Calculated mean nearest-neighbour distance and minimum direct gap of crystals that contain oxygen

Listed below are 14 crystals that contain oxygen together with their mean nearest-neighbour distance and minimum direct gap, as calculated with LDA in GPAW.

| crystal | structure | mean nearest-neighbour distance (Å) | minimum direct gap (eV) |
|---|---|---|---|
| SiO2 | I4_1/amd | 1.76 | 6.990 |
| NaLaZr2O6 | Fm-3m | 2.20 | 2.752 |
| HfSnO3 | R-3 | 2.07 | 2.981 |
| BeSO4 | I-4 | 1.50 | 7.350 |
| Hf3SnO8 | P-4m2 | 2.04 | 2.782 |
| LiAlO2 | I4_1/amd | 1.89 | 6.519 |
| ZrPb2O4 | I4/mmm | 2.13 | 1.774 |
| SiO2 | C2 | 1.62 | 5.681 |
| MgTiBi2O6 | R-3 | 2.04 | 2.502 |
| BeO | wurtzite | 1.64 | 7.739 |
| KLaTi2O6 | P4/mmm | 2.07 | 2.033 |
| SiO2 | Pa-3 | 1.81 | 4.606 |
| KTi2BiO6 | Fm-3m | 2.08 | 1.754 |
| NaLaSn2O6 | Fm-3m | 2.15 | 2.082 |

The mean nearest-neighbour distance and the minimum direct gap broadly run against each other: where the mean nearest-neighbour distance is larger, the minimum direct gap is usually smaller. One exception is NaLaZr2O6: its mean nearest-neighbour distance of 2.20 Å is larger than that of KLaTi2O6 (2.07 Å), but its minimum direct gap, 2.752 eV, is larger than the 2.033 eV of KLaTi2O6.

For the 3 crystals that contain titanium, the minimum direct gap averages 2.096 eV. The other crystals in the table average 4.660 eV. The minimum direct gap spans a range from 1.754 eV for KTi2BiO6 to 7.739 eV for BeO.